# Table of band gaps for crystals of space group Fm-3m that contain hafnium

This table holds calculated values, not measured ones: the band gaps of 7 crystals of space group Fm-3m that contain hafnium, obtained with WC in FLEUR. Before these calculations, I relaxed the crystal structures with PBE. The mean atomic mass is given by the formula and does not depend on the calculations. The band gaps here come from WC, which usually gives values below the measured ones.

| crystal | band gap (eV) | mean atomic mass (u) |
|---|---|---|
| Mg7Hf | 0.000 | 44 |
| K2HfCl6 | 4.028 | 52 |
| Sr2HfGeO6 | 4.053 | 52 |
| Rb2HfCl6 | 4.103 | 62 |
| BaSrHf2O6 | 3.612 | 68 |
| Cs2HfCl6 | 4.178 | 73 |
| ZrHf6TiN8 | 0.000 | 83 |

The series K2HfCl6 4.028 eV, Rb2HfCl6 4.103 eV, Cs2HfCl6 4.178 eV differs in a single element, taken from successive rows of one group, and the band gap grows from each member to the next. The mean atomic mass and the band gap do not appear to be related in any clear way here.